### Results for single layers: mean nearest-neighbour distance and energy above the bulk

The mean nearest-neighbour distance and energy above the bulk of 12 single layers were computed at the PET-OMAD-S+D3(BJ) level with UPET. The table below gives the results.

| crystal | mean nearest-neighbour distance (Å) | energy above the bulk (J/m²) |
|---|---|---|
| Bi2S3 | 2.748 | 0.555 |
| Bi2Te3 | 3.053 | 0.706 |
| Bi2Se3 | 2.864 | 0.644 |
| ZrNCl | 2.312 | 0.448 |
| W2SeS3 | 2.409 | 0.910 |
| CdMoTeO6 | 1.884 | 0.737 |
| Sb4SeS5 | 2.679 | 0.587 |
| Al2TeSe | 2.533 | 0.455 |
| ZrTiN2Cl2 | 2.207 | 0.453 |
| In2SeS | 2.569 | 0.480 |
| ZnBi2Se4 | 2.737 | 0.692 |
| Cu2WS4 | 2.247 | 0.583 |

Of all entries, W2SeS3 gave the highest energy above the bulk (0.910 J/m²) and ZrNCl the lowest (0.448 J/m²). Across the entries, the mean nearest-neighbour distance and the energy above the bulk varied without a clear pattern between them.